The table below lists the substitution energy and change in volume per atom of 18 point defects in crystals that contain tin. All values were calculated with r2SCAN in the unnamed code.

| crystal | crystal structure | defect | substitution energy (eV) | change in volume (%) |
|---|---|---|---|---|
| Si13Sn | R3 | Co-doped, cell of 28 atoms | 1.87 | -1.501 |
| LaNiAuSn2 | Cmme | As-doped, cell of 30 atoms | -0.29 | -1.104 |
| SnS | Pnma | Ca-doped, cell of 32 atoms | -3.27 | -1.026 |
| GeSnSb2Te5 | Cm | As-doped, cell of 36 atoms | 0.92 | -0.929 |
| Si3SnC4 | P3m1 | N-doped, −1.5% biaxial strain in the (0001) plane, cell of 32 atoms | 0.33 | -0.260 |
| Cs2SnI5Br | I4mm | Sb-doped, cell of 36 atoms | 0.80 | -0.180 |
| CuSn | NiAs type | Fe-doped, cell of 32 atoms | 0.54 | -0.029 |
| Si2Sn | Cm | Sb-doped, cell of 36 atoms | 0.43 | -0.028 |
| Si3Sn2 | R-3m | Sb-doped, cell of 30 atoms | 0.38 | 0.030 |
| NbSnS2 | P6_3/mmc | P-doped, cell of 32 atoms | 1.49 | 0.408 |
| TaSn2 | I4/mcm | Ga-doped, cell of 24 atoms | -0.09 | 0.425 |
| Ga4SnSb2Se | I-42m | Bi-doped, cell of 40 atoms | 0.49 | 0.531 |
| NiCu2SnSe4 | I-4 | Bi-doped, cell of 32 atoms | 0.74 | 1.049 |
| Ge3Sn | P6_3mc | In-doped, cell of 32 atoms | 0.14 | 1.127 |
| Zn2Sn2SbAs3 | C2 | Cd-doped, cell of 32 atoms | 0.29 | 1.433 |
| CuAgHgSnS4 | I-4 | Bi-doped, cell of 32 atoms | 1.31 | 1.512 |
| Sr4Sn2BiSbP4 | I4mm | Ba-doped, cell of 24 atoms | 0.04 | 1.539 |
| Si2Ge2SnC | Cm | P-doped, cell of 36 atoms | -2.48 | 2.817 |

Of all crystals in the table, Co-doped Si13Sn has the highest substitution energy, at 1.87 eV. The lowest substitution energy belongs to Ca-doped SnS, at -3.27 eV. The substitution energy and the change in volume per atom show no clear relation in this table. The defect energies are for neutral defects. They assume that atoms are exchanged with the pure elements.